**Calculated degree of spin polarisation near the Fermi level and mean nearest-neighbour distance for crystals that contain aluminium**

This table gives computed degree of spin polarisation near the Fermi level and mean nearest-neighbour distance for 9 crystals that contain aluminium. The calculations used HSE06 as implemented in the unnamed plane-wave code.

```
crystal   structure  degree of spin polarisation (%)  mean nearest-neighbour distance (Å)
V2Zn5Al        C222                            93.15                                2.701
V6AlSn         Pm-3                            45.65                                2.324
TiAl5           R32                            40.89                                2.753
Al2CoNi     Heusler                            21.61                                2.491
MnAlCu2     Heusler                            21.36                                2.604
TiAlAg2      P4/mmm                             8.79                                2.796
TiAlCu2      P4/mmm                             3.92                                2.597
Al4CoNi3     P4/mmm                             0.43                                2.485
Al2Ni5Pt     I4/mmm                             0.34                                2.540
```

The table gives no clear link between the degree of spin polarisation near the Fermi level and the mean nearest-neighbour distance. The 3 crystals that contain nickel have a mean degree of spin polarisation near the Fermi level of 7.46 %. The remaining crystals average 35.63 %. At 93.15 %, V2Zn5Al shows the highest degree of spin polarisation near the Fermi level of the set. Al2Ni5Pt shows the lowest, with 0.34 %.